# Calculated defect formation energy and gap between filled and empty levels of point defects in crystals that contain yttrium

This page collects defect formation energy and gap between filled and empty levels for 9 point defects in crystals that contain yttrium. All values come from PBEsol calculations in GPAW 26.7.0.

| crystal | crystal structure | defect | defect formation energy (eV) | gap between filled and empty levels (eV) |
|---|---|---|---|---|
| Y2O3 | P-3m1 | O vacancy (4-fold site), cell of 29 atoms | 6.579 | 1.0 |
| YAuSn | half-Heusler | Sn-on-Au antisite, cell of 24 atoms | 2.952 | 0.0 |
| Y3Au3Sb4 | I-43d | Au-on-Sb antisite, cell of 40 atoms | 1.305 | 0.0 |
| Y2ScInN4 | R3m | Sc-on-Y antisite (site 2 of 2), cell of 32 atoms | -0.149 | 0.8 |
| Y2Sc3InN6 | C2/m | Sc vacancy (site 1 of 2), cell of 23 atoms | 9.667 | 0.0 |
| NaLiY2Se4 | C2/m | Y interstitial, cell of 33 atoms | -0.617 | 0.0 |
| Y2TeO6 | R-3 | Te interstitial, cell of 37 atoms | 1.907 | 1.4 |
| YScIn2N4 | Pmmm | N interstitial, cell of 33 atoms | 2.043 | 0.0 |
| Y2TaNbO8 | C2 | Nb interstitial, cell of 25 atoms | 3.101 | 0.1 |

Across the table, gap between filled and empty levels and defect formation energy vary without a clear pattern between them. The Sc vacancy in Y2Sc3InN6 shows the highest defect formation energy in the table, at 9.667 eV, while the Y interstitial in NaLiY2Se4 has the lowest, at -0.617 eV.